Minimum direct gap, electron affinity and mean nearest-neighbour distance computed for films that contain hafnium

The minimum direct gap, electron affinity and mean nearest-neighbour distance given below for 6 films that contain hafnium come from calculations with PBE in VASP 6.6.1.

\begin{tabular}{lrrrrr}
\hline
crystal & crystal structure & film & minimum direct gap (eV) & electron affinity (eV) & mean nearest-neighbour distance (Å) \\
\hline
ZrHfO4(010) & Pc & 10.1 Å & 3.4 & 3.7 & 2.065 \\
HfPbS3(010) & Pnma & 5.7 Å & 1.8 & 4.0 & 2.472 \\
HfSnO4(100) & C2/m & 10.5 Å & 1.8 & 4.3 & 2.062 \\
ZrHfS4(100) & I-4m2 & 7.6 Å & 1.3 & 5.0 & 2.454 \\
HfO2(100) & P4\_2/nmc & 16.2 Å & 3.8 & 1.9 & 2.049 \\
HfSiO4(110) & I4\_1/amd & 4.7 Å & 3.9 & 3.9 & 1.736 \\
\hline
\end{tabular}

Across the table, the mean nearest-neighbour distance ranges from 1.736 Å for HfSiO4(110) to 2.472 Å for HfPbS3(010). There is a general tendency for the minimum direct gap to be smaller where the mean nearest-neighbour distance is larger. A counterexample is ZrHfO4(010), whose mean nearest-neighbour distance (2.065 Å) is larger than that of HfSnO4(100) (2.062 Å) but whose minimum direct gap (3.4 eV) is larger than the value for HfSnO4(100) (1.8 eV). Although the mean nearest-neighbour distance is almost identical for HfSnO4(100) (2.062 Å) and HfO2(100) (2.049 Å), the minimum direct gap is 1.8 eV for the former and 3.8 eV for the latter.